### Minimum direct gap, effective hole mass and effective electron mass of crystals of space group P3m1: calculated values

The table lists the minimum direct gap, effective hole mass and effective electron mass of 8 crystals of space group P3m1, calculated with r2SCAN in VASP. Structures: relaxed in advance with PBEsol, not with the method used for these values. Mean atomic mass is derived from the formula, not from the calculations.

```
crystal     mean atomic mass (u)  minimum direct gap (eV)  hole mass (mₑ)  electron mass (mₑ)
LiInTe2                     94.2                     0.36            0.45                0.11
Mg2ZnCdTe4                  92.1                     1.70            0.38                0.16
Mg2ZnCdSe4                  67.8                     1.85            0.47                0.16
AlGaInN3                    42.3                     1.12            0.65                0.18
Mg3Cd3SeS5                  54.1                     2.23            0.61                0.22
Mg2ZnCdS4                   44.3                     2.54            0.64                0.23
InBSbP                      69.6                     0.73            0.19                0.26
AlBN2                       16.5                     5.53            0.81                0.49
```

Of all entries, AlBN2 has the largest effective electron mass (0.49 mₑ). The smallest belongs to LiInTe2 (0.11 mₑ). Crystals with a larger effective electron mass mostly have a lower mean atomic mass. Compare InBSbP and AlGaInN3. The effective electron mass is 0.26 mₑ for InBSbP and 0.18 mₑ for AlGaInN3, and the mean atomic mass is 69.6 u for InBSbP and 42.3 u for AlGaInN3. The crystal with the larger effective electron mass thus has the higher mean atomic mass, against the tendency.